## Tabulated density of states near the Fermi level, change in volume per atom and distance to the site's neighbours for point defects in crystals that contain niobium

The density of states near the Fermi level, change in volume per atom and distance to the site's neighbours of 9 point defects in crystals that contain niobium were calculated with LDA by means of SIESTA 5.4.2. The values are reported in the table below.

```
crystal     crystal structure                      defect  DOS within 0.4 eV of the Fermi level (states/eV per atom)  change in volume (%)  mean distance to neighbours (Å)
NbInTe2Se2               P2/m                       25% I                                                        0.4                   2.2                            2.983
Ti3Nb2N5               I4/mmm                       20% P                                                        0.4                  14.7                            2.484
HfNbS4                  P-3m1  Ta-doped, cell of 24 atoms                                                        0.3                  -0.1                            2.456
Nb3S2O2                    Pm                       25% P                                                        0.4                   0.8                            2.444
NbC                 rock salt                      25% Sn                                                        0.4                   5.6                            2.258
TaNb4N5                  Amm2                       10% C                                                        0.3                   0.5                            2.209
Ta4NbC5                  R-3m                       25% W                                                        0.3                  -1.2                            2.178
ZrTi3Nb2N6             P4/mmm                     16.7% C                                                        0.4                   0.8                            2.137
Ta2NbN3                 P-62c                     8.33% V                                                        0.1                  -0.9                            2.111
```

A tendency is seen for the density of states near the Fermi level to increase with the change in volume per atom: crystals with a larger change in volume per atom mostly show a higher density of states near the Fermi level. An exception is provided by Ta2NbN3 with 8.33% V and Ta4NbC5 with 25% W. The change in volume per atom is larger for Ta2NbN3 with 8.33% V, at -0.9 % compared with -1.2 %, yet the density of states near the Fermi level of Ta2NbN3 with 8.33% V is lower, at 0.1 states/eV per atom compared with 0.3 states/eV per atom. At one end of the range lies Ti3Nb2N5 with 20% P, with a change in volume per atom of 14.7 %, and at the other end lies Ta4NbC5 with 25% W, with a change in volume per atom of -1.2 %.